### Computed electronic permittivity and volume per atom of crystals of space group P-43m

The table covers 9 crystals of space group P-43m. Their electronic permittivity and volume per atom were not measured but calculated, using LDA as implemented in VASP 6.6.1.

```
crystal    electronic relative permittivity  volume per atom (Å³)
Na5Li3Te4                             4.609                27.122
GaAl3N4                               4.792                10.489
InB3N4                                5.549                 7.834
Mg3BeTe4                              6.147                29.494
Zn4SeS3                               6.435                19.387
MgBe3Te4                              7.054                24.213
Zn4Se3S                               7.126                20.903
Si3SnC4                               7.826                11.401
SiSn3C4                               8.935                14.076
```

The highest electronic permittivity in the table belonged to SiSn3C4 (8.935), the lowest to Na5Li3Te4 (4.609). The table showed no evident trend linking the volume per atom to the electronic permittivity.